Here we look at 12 crystals that contain cobalt. For each one, the table gives the density, net spin moment per atom and volume per atom as calculated with HISS using the unnamed code.

<table>
<tr><th>crystal</th><th>density (g/cm³)</th><th>net moment per atom (μB)</th><th>volume per atom (Å³)</th></tr>
<tr><td>CoNi3 (Cu3Au type)</td><td>8.80</td><td>1.0</td><td>11.082</td></tr>
<tr><td>CoNi (CsCl type)</td><td>8.53</td><td>1.3</td><td>11.446</td></tr>
<tr><td>FeCo2Ge (Heusler)</td><td>8.84</td><td>1.5</td><td>11.574</td></tr>
<tr><td>FeCo (CsCl type)</td><td>8.07</td><td>2.5</td><td>11.810</td></tr>
<tr><td>FeCoRuGe (P3m1)</td><td>9.62</td><td>1.3</td><td>12.450</td></tr>
<tr><td>FeCoRuGe (F-43m)</td><td>9.56</td><td>1.2</td><td>12.524</td></tr>
<tr><td>FeCoRuGe (R-3m)</td><td>9.53</td><td>1.3</td><td>12.565</td></tr>
<tr><td>SrCo2O3 (Cmmm)</td><td>5.42</td><td>0.3</td><td>12.941</td></tr>
<tr><td>BaSrCo4O6 (C2/m)</td><td>5.56</td><td>0.3</td><td>13.851</td></tr>
<tr><td>BaCo2O3 (Cmmm)</td><td>5.77</td><td>0.3</td><td>14.552</td></tr>
<tr><td>CoNiPd4Sn2 (Pmmm)</td><td>10.71</td><td>0.2</td><td>15.127</td></tr>
<tr><td>CoRu5Sn6 (C2/m)</td><td>9.22</td><td>0.4</td><td>19.150</td></tr>
</table>

One trend stands out: when the volume per atom is larger, the net spin moment per atom is in most cases smaller. Looking closely, FeCo and CoNi3 do not fit the pattern. The volume per atom is 11.810 Å³ for FeCo and 11.082 Å³ for CoNi3, while the net spin moment per atom is 2.5 μB for FeCo and 1.0 μB for CoNi3, so the net spin moment per atom of FeCo is larger.

Likewise, comparing CoRu5Sn6 and SrCo2O3 shows that the tendency does not always hold. The volume per atom is larger for CoRu5Sn6 (19.150 Å³) than for SrCo2O3 (12.941 Å³), but the net spin moment per atom is larger for CoRu5Sn6 (0.4 μB) than for SrCo2O3 (0.3 μB). Among these crystals, FeCo has the largest net spin moment per atom (2.5 μB). The smallest value, 0.2 μB, is found for CoNiPd4Sn2.